Crystals that contain tellurium and their calculated density and volume per atom

Listed below are the calculated density and volume per atom of 18 crystals that contain tellurium. The calculations were done with PBE in VASP 6.6.1. The mean atomic mass is given for reference. It depends only on the formula and was not computed.

```
crystal,mean atomic mass (u),density (g/cm³),volume per atom (Å³)
Be7Te (Pm-3m),23.84,1.7,23.52
Re2Te (Pnnm),166.67,16.1,17.18
Ga2PdTe2 (P4mm),100.21,5.5,30.36
HfNbTe4 (P-6m2),130.30,7.8,27.58
RbP3Te2 (P3m1),72.27,4.2,28.28
PtTe2 (cubic Laves),150.09,9.4,26.60
BaTe (Pmc2_1),132.47,4.9,44.72
WTe2 (Pmn2_1),146.35,8.5,28.45
HgTe (I-4m2),164.09,9.4,29.08
Hf4Te (Fd-3m),168.31,10.0,28.06
ScInTeSe (P6_3mc),91.59,5.3,28.50
Si2Bi2Te (I4/mmm),120.35,6.7,29.97
Nb3MoTe2 (P4mm),104.98,7.9,22.13
WTe4 (Im-3m),138.85,7.8,29.74
GeSb2Te4 (I4/mmm),118.08,6.0,32.75
Si3Bi2Te2 (R-3m),108.20,7.1,25.32
MgBe2Te3 (P3m1),70.85,4.5,26.35
NaRhTe (P-6m2),84.50,5.7,24.58
```

The largest volume per atom in the table belongs to BaTe, with 44.72 Å³, and the smallest volume per atom to Re2Te, with 17.18 Å³. Knowing the density of a crystal in this set tells one little about its volume per atom. Density equals mean atomic mass over volume per atom. If these are given in u and Å³, the factor 1.6605 converts the ratio to g/cm³. Volumes calculated with PBE are usually a little larger than measured volumes. The densities are correspondingly slightly too low.